For 9 crystals that contain sulfur, the band gaps below were calculated with PW91 in FLEUR MaX-R8.1. Structure relaxation was done separately, with rev-vdW-DF2. No calculation enters the mean atomic mass, which follows from the formula.

```
crystal    structure  band gap (eV)  mean atomic mass (u)
Sc2Ge2S5       P-3m1          0.941                    44
Ge3SnS4           Pm          0.976                    58
Ge2Sb2S5       P-3m1          0.381                    61
Ge2SeS        P2_1/m          0.936                    64
Zn4Se3S         Pmm2          0.000                    66
Ge2BiSbS5       P3m1          0.519                    71
TaReS4         P-6m2          0.000                    83
Sn4Se3S         Pmm2          0.276                    93
Hg3SnS4       P4/mmm          0.000                   106
```

The 5 crystals that contain germanium have a mean band gap of 0.751 eV, the others one of 0.069 eV. Crystals with a higher mean atomic mass mostly have a smaller band gap. Compare Sn4Se3S and Zn4Se3S: the mean atomic mass is 93 u against 66 u, the band gap 0.276 eV against 0.000 eV, so Sn4Se3S combines a higher mean atomic mass with a band gap that is larger.